Crystals that contain zinc: band gaps

The band gaps given here for 20 crystals that contain zinc are computed values. They come from PBE0@PBE calculations carried out with GPAW. Structural relaxation was done separately, using PBE. The mean atomic mass in the table comes from the formula alone. No calculation was needed for it.

| crystal | band gap (eV) | mean atomic mass (u) |
|---|---|---|
| Li2ZnSi2O6 (P2) | 6.6 | 21.0 |
| ZnSiO3 (C2/m) | 5.3 | 28.3 |
| Li2ZnGe2O6 (P2) | 5.4 | 29.1 |
| Na2ZnGeO4 (C2/m) | 4.2 | 31.0 |
| Mg3Zn2CdO6 (Cm) | 3.6 | 34.3 |
| ZnF2 (Pbcn) | 6.9 | 34.5 |
| MgZn3O4 (P3m1) | 3.6 | 35.6 |
| ZnGeO3 (Ibam) | 5.0 | 37.2 |
| K2Zn3P2Cl2 (Ima2) | 3.7 | 45.2 |
| ZnSnO3 (C2/m) | 3.1 | 46.4 |
| ZnS (zinc blende) | 3.9 | 48.7 |
| SrZnPF (P4/nmm) | 2.4 | 50.7 |
| ZnCdSn2O6 (Cm) | 3.3 | 51.1 |
| Zn3P2 (Ia-3) | 1.7 | 51.6 |
| MgZnPbS3 (Imm2) | 2.0 | 65.5 |
| Zn3TeSeS (P3m1) | 1.9 | 72.5 |
| Zn2Cd2Se3S (Fmm2) | 2.4 | 78.1 |
| Zn3CdTeSe3 (Pmm2) | 2.3 | 84.1 |
| ZnIn2Se4 (I-4) | 2.4 | 87.3 |
| Zn2Pb4Te5Se (Pm) | 1.6 | 139.7 |

The band gap of ZnF2 is the largest in this set, at 6.9 eV. At the other end, Zn2Pb4Te5Se has a band gap of 1.6 eV. There is an inverse tendency between mean atomic mass and band gap. Crystals with a higher mean atomic mass mostly show a smaller band gap. Compare ZnIn2Se4 with Zn3P2. The mean atomic mass is 87.3 u for ZnIn2Se4 and 51.6 u for Zn3P2. The band gap, however, is 2.4 eV for ZnIn2Se4 and 1.7 eV for Zn3P2, so that of ZnIn2Se4 is larger. Compare Mg3Zn2CdO6 and ZnF2. Their mean atomic masses are 34.3 u and 34.5 u, nearly equal. Their band gaps are 3.6 eV and 6.9 eV, clearly different.